For this exercise we took 9 crystals that contain nitrogen and calculated their band gaps with LDA, using CP2K. The results are in the table. Before these calculations, the crystal structures had been relaxed with PBE. The column with the mean atomic mass was taken from the formulas, not from the calculations.

| crystal | band gap (eV) | mean atomic mass (u) |
|---|---|---|
| Zr4Cr2C3N3 (P4mm) | 0.000 | 46 |
| YSc2N3 (P-3m1) | 0.000 | 37 |
| VMoN2 (P6_3/mmc) | 0.000 | 44 |
| YSc2Al2N5 (R3m) | 0.245 | 30 |
| YIn2N3 (P-3m1) | 0.679 | 60 |
| Y3GaN4 (P3m1) | 0.779 | 49 |
| YAl3In4N8 (Cm) | 0.886 | 46 |
| La4S3N2 (Pnnm) | 0.957 | 76 |
| MgSiN2 (Pna2_1) | 3.951 | 20 |

In this set of crystals, the band gap told us little about the mean atomic mass. We saw no clear pattern between them. It is worth keeping in mind that these calculations said nothing about whether every crystal here can be made. Some are known only on paper.